Given: the gap between filled and empty levels and maximum atomic spin moment of 12 point defects in crystals that contain hafnium, as calculated with HSE06@PBE in GPAW 26.7.0. The structures had been relaxed beforehand with a different method, PBE.

```
crystal	crystal structure	defect	gap between filled and empty levels (eV)	max. spin moment of an atom (μB)
Li8HfO6	R-3	16.7% N	1.922	0.262
ZrHfO4	P-4m2	N-doped, cell of 24 atoms	1.659	0.226
HfO2	P4_2/nmc	25% N, +1% biaxial strain in the (001) plane	1.551	0.265
HfGeO4	I4_1/a	Nb-doped, cell of 24 atoms	2.304	0.733
HfSn3O8	C2/m	12.5% N	2.869	0.314
Zr2HfSiO8	Cmmm	Nb-doped, cell of 48 atoms	2.044	0.660
Zr3HfO8	I-42m	N-doped, cell of 24 atoms	1.606	0.231
HfSnSe2S2	C2	Al-doped, cell of 30 atoms	1.301	0.189
HfSiO4	F-43m	Hf vacancy, cell of 23 atoms	3.008	0.482
HfSnS4	Imma	P-doped, cell of 24 atoms	0.891	0.256
La2HfWO8	Pc	La vacancy (site 1 of 2), cell of 23 atoms	1.556	0.395
MgHfAl2O6	Imm2	Bi-doped, cell of 40 atoms	1.102	0.216
```

Nb-doped HfGeO4 has the largest maximum atomic spin moment in the table, 0.733 μB. Al-doped HfSnSe2S2 has the smallest maximum atomic spin moment, 0.189 μB. As a tendency, the gap between filled and empty levels is larger where the maximum atomic spin moment is larger. Compare HfO2 with 25% N and N-doped ZrHfO4: HfO2 with 25% N has the larger maximum atomic spin moment (0.265 μB, 0.226 μB), but the smaller gap between filled and empty levels (1.551 eV, 1.659 eV).